The table lists the surface energy and mean nearest-neighbour distance of 13 films with (100) faces, as calculated with MACE-MPA-0 in MACE.

| crystal | crystal structure | film | surface energy (J/m²) | mean nearest-neighbour distance (Å) |
|---|---|---|---|---|
| MgSiO3(100) | C2/m | 20.8 Å | 0.86 | 1.79 |
| Co2SeC(100) | Pmn2_1 | 4.2 Å | 0.87 | 1.88 |
| CoW2B2(100) | Immm | 4.7 Å | 3.94 | 2.08 |
| Al4InAs2P3(100) | Imm2 | 6.0 Å | 0.69 | 2.39 |
| ErNiRuSi2(100) | I-4m2 | 4.0 Å | 1.75 | 2.43 |
| Pd2SiGe(100) | Pmn2_1 | 7.0 Å | 1.18 | 2.45 |
| Ti2GaSeS2(100) | C2 | 10.6 Å | -0.03 | 2.45 |
| Fe3Ni2Pt(100) | Cmmm | 5.4 Å | 2.19 | 2.52 |
| ZrHfSi4(100) | Pmma | 5.5 Å | 1.85 | 2.52 |
| V8Au(100) | I4/mmm | 17.7 Å | 2.58 | 2.53 |
| FeRh2Sb(100) | I4/mmm | 6.1 Å | 1.46 | 2.69 |
| CuAu2Pt3(100) | C2/m | 4.2 Å | 1.45 | 2.70 |
| BaMgGe(100) | P4/nmm | 11.6 Å | 0.68 | 3.00 |

Values of surface energy extend from -0.03 J/m², calculated for Ti2GaSeS2(100), up to 3.94 J/m², calculated for CoW2B2(100). The mean nearest-neighbour distance shows no clear dependence on the surface energy among these crystals.